For 9 films that contain gold, the work function, density of states near the Fermi level and mean nearest-neighbour distance were computed at the PBE level with GPAW 26.7.0. The results are collected in the table.

| crystal | crystal structure | film | work function (eV) | DOS within 0.2 eV of the Fermi level (states/eV per atom) | mean nearest-neighbour distance (Å) |
|---|---|---|---|---|---|
| KNaAu2(110) | P4/mmm | 10.7 Å | 2.807 | 0.2 | 3.071 |
| GaAu(001) | Pnma | 6.5 Å | 4.026 | 0.4 | 2.632 |
| AuSn4(001) | – | 10 Å, Sn at the surface | 4.288 | 0.5 | 2.822 |
| Cu3AuSn4(10-10) | P-3m1 | 11.0 Å | 4.321 | 0.5 | 2.627 |
| AuBiSb(111) | – | 8 Å, Sb at the surface | 4.458 | 0.5 | 3.011 |
| AlGaAu(110) | half-Heusler | 10.8 Å | 4.463 | 0.4 | 2.635 |
| Ta4Au(111) | – | 10 Å, Au at the surface | 4.604 | 1.2 | 2.746 |
| CuAu(010) | C2/m | 5.5 Å | 4.673 | 0.3 | 2.672 |
| CuAu2(0001) | P-3m1 | 13.4 Å | 4.827 | 0.3 | 2.690 |

No systematic connection is found between the mean nearest-neighbour distance and the work function of the crystals listed. Among the crystals listed, CuAu2(0001) has the largest work function, at 4.827 eV, and KNaAu2(110) the smallest, at 2.807 eV.